In VASP 6.6.1, we ran PBE calculations on 15 crystals that contain niobium. The table holds the resulting Young's modulus, bulk modulus and formation energy.

| crystal | structure | Young's modulus (GPa) | bulk modulus (GPa) | formation energy (eV/atom) |
|---|---|---|---|---|
| Nb3Sb | Pm-3n | 215.3 | 173.45 | -0.2929 |
| TiNbSi2 | P4/mmm | 117.0 | 132.73 | -0.3440 |
| Ta2NbC3 | P-3m1 | 514.9 | 316.26 | -0.6404 |
| Ta2NbN3 | R32 | 564.2 | 330.56 | -1.1620 |
| NbSi2O6 | C222 | 63.0 | 85.92 | -2.5641 |
| Sr3LiNbO6 | R-3c | 120.7 | 92.68 | -2.7886 |
| NaNbO3 | P4/mbm | 246.2 | 132.43 | -2.5335 |
| NbMo | Imma | 216.8 | 215.49 | -0.1181 |
| CaNb2O6 | Fm-3m | 256.5 | 194.12 | -2.7938 |
| TaNb3N4 | Pmm2 | 571.0 | 319.10 | -1.1319 |
| Hf5NbC6 | C2/m | 462.0 | 251.52 | -0.9629 |
| Ta2NbN3 | P-62c | 447.1 | 298.72 | -1.1616 |
| NbRe2 | I4/mmm | 341.1 | 297.35 | -0.0308 |
| NbGaO4 | Cmmm | 235.8 | 177.52 | -2.3069 |
| TiNbMo2 | C2/m | 151.9 | 194.39 | -0.0714 |

On the whole, the bulk modulus rises with the Young's modulus: where the Young's modulus is higher, the bulk modulus is mostly higher too. One exception is NaNbO3, whose Young's modulus of 246.2 GPa is higher than the 151.9 GPa of TiNbMo2, whilst its bulk modulus, 132.43 GPa, is lower than 194.39 GPa. With 571.0 GPa, the Young's modulus of TaNb3N4 is the highest in this table. The Young's modulus of NbSi2O6, 63.0 GPa, is the lowest. Averaged over the 4 crystals that contain tantalum, the Young's modulus comes to 524.3 GPa. The other crystals average 220.6 GPa.